Below are calculated values of defect formation energy and outward shift of the neighbours for 11 cobalt vacancies in crystals that contain silicon. All calculations used MACE-MPA-0 in MACE.

| crystal | crystal structure | defect | defect formation energy (eV) | mean outward shift of neighbours (Å) |
|---|---|---|---|---|
| LuMnCoSi2 | I-4m2 | Co vacancy, cell of 24 atoms | 2.3 | 0.00 |
| Co2Si | Pnma | Co vacancy (site 1 of 2), cell of 23 atoms | 0.6 | −0.03 |
| CoSi2 | fluorite | Co vacancy, cell of 23 atoms | 2.8 | −0.03 |
| Co3RuSi4 | R3 | Co vacancy, cell of 31 atoms | 1.5 | −0.04 |
| CoNiSi4 | P4/mmm | Co vacancy, cell of 23 atoms | 3.1 | −0.04 |
| Co3NiSi8 | Pm-3m | Co vacancy, cell of 23 atoms | 3.0 | −0.04 |
| Co2PdPtSi4 | Pm | Co vacancy (next to 2 Co, 2 Pt and 6 Si), cell of 31 atoms | 1.7 | −0.05 |
| Co2NiSi6 | P-3m1 | Co vacancy, cell of 35 atoms | 2.7 | −0.07 |
| CoNi2Si6 | I4/mmm | Co vacancy, cell of 35 atoms | 2.9 | −0.08 |
| VCoSi | half-Heusler | Co vacancy, cell of 23 atoms | 1.9 | −0.11 |
| Mn2CoSi | F-43m | Co vacancy, cell of 31 atoms | 1.4 | −0.14 |

The outward shift of the neighbours does not follow the defect formation energy in any clear way here. The Co vacancy in LuMnCoSi2 has the largest outward shift of the neighbours in the table, 0.00 Å, and the Co vacancy in Mn2CoSi the smallest, −0.14 Å.

All defects are neutral, and defect energies refer to atoms exchanged with the pure elements.